The table below lists the product of resistivity and mean free path and basal-plane Drude plasma energy of 9 crystals of space group P-3m1, all of which were calculated with r2SCAN in the unnamed plane-wave code. The crystal structures were taken from an earlier relaxation with PBEsol.

```
crystal     resistivity × mean free path (×10⁻¹⁶ Ω m²)  basal-plane Drude plasma energy (eV)
IrRu                                             5.130                                 8.601
CuIr                                             6.723                                 6.582
IrMo                                             7.110                                 7.343
TiTa2Ru3                                         8.194                                 4.873
InAuPd2Sn2                                       9.996                                 7.198
TiAl2Ru3                                        10.848                                 4.870
AgAuPd2Sn2                                      14.591                                 6.810
CaCu2Sb2                                        18.902                                 4.300
CaSn2Sb2                                        23.209                                 3.754
```

The product of resistivity and mean free path spans a range from 5.130 ×10⁻¹⁶ Ω m² for IrRu up to 23.209 ×10⁻¹⁶ Ω m² for CaSn2Sb2. On the whole, the basal-plane Drude plasma energy is lower where the product of resistivity and mean free path is larger, even if not every pair of crystals follows this pattern. An exception to the trend appears when InAuPd2Sn2 is compared with CuIr. The product of resistivity and mean free path of InAuPd2Sn2, 9.996 ×10⁻¹⁶ Ω m², is larger than that of CuIr, 6.723 ×10⁻¹⁶ Ω m², and still its basal-plane Drude plasma energy is higher, 7.198 eV against 6.582 eV. If only the 3 crystals that contain iridium are considered, the average product of resistivity and mean free path is 6.321 ×10⁻¹⁶ Ω m², whereas the other crystals give an average of 14.290 ×10⁻¹⁶ Ω m².